## Crystals of space group P4mm that contain selenium: density and volume per atom

Calculations with PBE, run in VASP, supply the density and volume per atom of the 12 crystals of space group P4mm that contain selenium in the table. The calculations play no part in the mean atomic mass, which the formula already gives.

```
crystal   mean atomic mass (u)  density (g/cm³)  volume per atom (Å³)
In3Se                      106              6.7                 26.13
BiSe4                      105              6.0                 28.94
Sb2Se3                      96              4.6                 35.01
ScSn3Se                     96              5.7                 27.76
Zr3SnSe                     94              6.1                 25.69
SbSe5                       86              4.9                 29.18
Ti3Te2Se                    80              6.2                 21.35
RbVSe3                      75              4.3                 29.00
Mg3SeO                      34              2.5                 22.24
Mg7Se                       31              2.2                 23.51
ZnBe4Se                     30              3.8                 13.17
Li3SeF                      24              1.9                 20.94
```

Li3SeF has the lowest density of the set and In3Se the highest, with 1.9 g/cm³ and 6.7 g/cm³. Crystals with a higher density tend to have a higher mean atomic mass as well.

One exception involves Ti3Te2Se and Sb2Se3. Although Ti3Te2Se has the higher density, with 6.2 g/cm³ against 4.6 g/cm³, its mean atomic mass of 80 u is lower than that of Sb2Se3, 96 u. The volume per atom explains why Sb2Se3 is less dense than Ti3Te2Se although its atoms are heavier: 35.01 Å³ for Sb2Se3, against 21.35 Å³ for Ti3Te2Se.